This table contains the change in volume per atom, density of states near the Fermi level and substitution energy of 18 point defects in crystals that contain tantalum. All values were obtained from calculations with PBE in the unnamed code.

```
crystal	crystal structure	defect	change in volume (%)	DOS within 0.4 eV of the Fermi level (states/eV per atom)	substitution energy (eV)
TaMoN2	P-3m1	V-doped, cell of 32 atoms	-0.69	0.427	-1.1
TaNbC2	P-6m2	Ru-doped, cell of 36 atoms	-0.64	0.424	2.3
Ta3Nb2C5	R-3m	Al-doped, cell of 40 atoms	-0.63	0.321	1.8
Ta3AlC2	P6_3/mmc	N-doped, cell of 48 atoms	-0.13	0.215	-0.3
TaCrMoC3	P3m1	B-doped, +1% biaxial strain in the (0001) plane, cell of 24 atoms	-0.12	0.541	-0.4
TaMoC2	P-6m2	O-doped, cell of 48 atoms	-0.11	0.460	-3.5
HfTa3C4	R-3m	N-doped, +3% biaxial strain in the (111) plane, cell of 32 atoms	-0.06	0.323	-1.0
TaAlRu2	P4/mmm	Nb-doped, cell of 32 atoms	0.00	0.263	0.3
TiTaAl4	Amm2	Nb-doped, cell of 36 atoms	0.04	0.442	-0.4
TaNbN2	Imm2	O-doped, cell of 32 atoms	0.13	0.091	-0.8
HfTa2C3	Immm	O-doped, cell of 30 atoms	0.25	0.280	-2.5
TaW2Mo2N5	P-6m2	Nb-doped, cell of 40 atoms	0.26	0.491	-2.3
TiTaSi4	F222	Nb-doped, cell of 36 atoms	0.34	0.300	0.2
TaCo2Ir	P4/mmm	Ag-doped, cell of 32 atoms	0.48	0.865	2.0
Ta2Nb3C5	R-3m	Zr-doped, cell of 40 atoms	0.66	0.345	-0.7
TaW3Si8	I4/mmm	As-doped, cell of 24 atoms	0.82	0.221	0.9
Ta2VB6	R-3m	Nb-doped, cell of 36 atoms	1.15	0.384	-0.1
Ti2Ta2Si3Ge	Pm	In-doped, cell of 32 atoms	1.27	0.629	1.0
```

Of the crystals in the table, Ru-doped TaNbC2 has the highest substitution energy (2.3 eV) and O-doped TaMoC2 the lowest (-3.5 eV). Within this table, the change in volume per atom and the substitution energy show no clear relation to each other. The defects considered are neutral. Their energies are given for atoms exchanged with the pure elements.